# Calculated substitution energy, maximum gap near the Fermi level and maximum atomic spin moment of copper-doped crystals

The table below lists the substitution energy, maximum gap near the Fermi level and maximum atomic spin moment of 9 copper-doped crystals, all calculated with r2SCAN in VASP.

| crystal | crystal structure | defect | substitution energy (eV) | max. gap near the Fermi level (eV) | max. spin moment of an atom (μB) |
|---|---|---|---|---|---|
| MgZn4O5 | I4/mmm | Cu-doped, cell of 50 atoms | 2.063 | 0.66 | 0.64 |
| MgZnCdO3 | P2_1/m | Cu-doped, cell of 24 atoms | 1.271 | 1.03 | 0.61 |
| SiC | P3m1 | Cu-doped, cell of 70 atoms | 5.256 | 1.20 | 0.66 |
| Cr2CoO4 | spinel | Cu-doped, cell of 28 atoms | 1.396 | 1.37 | 2.83 |
| GaN | zinc blende | Cu-doped, cell of 32 atoms | 4.283 | 1.41 | 0.70 |
| Mg2ZnO3 | P-3m1 | Cu-doped, cell of 48 atoms | 5.040 | 1.79 | 0.60 |
| ZrHfO4 | I4_1/a | Cu-doped, cell of 24 atoms | 11.975 | 3.42 | 0.37 |
| BN | wurtzite | Cu-doped, cell of 48 atoms | 8.206 | 4.72 | 0.75 |
| Al2O3 | R-3c | Cu-doped, cell of 40 atoms | 7.267 | 5.16 | 0.97 |

The largest maximum atomic spin moment belongs to Cu-doped Cr2CoO4, with 2.83 μB, and the smallest maximum atomic spin moment to Cu-doped ZrHfO4, with 0.37 μB. Plotting the maximum atomic spin moment against the maximum gap near the Fermi level for this set gives no clear pattern. Keep in mind that the defects are neutral and that their energies assume atoms are exchanged with the pure elements.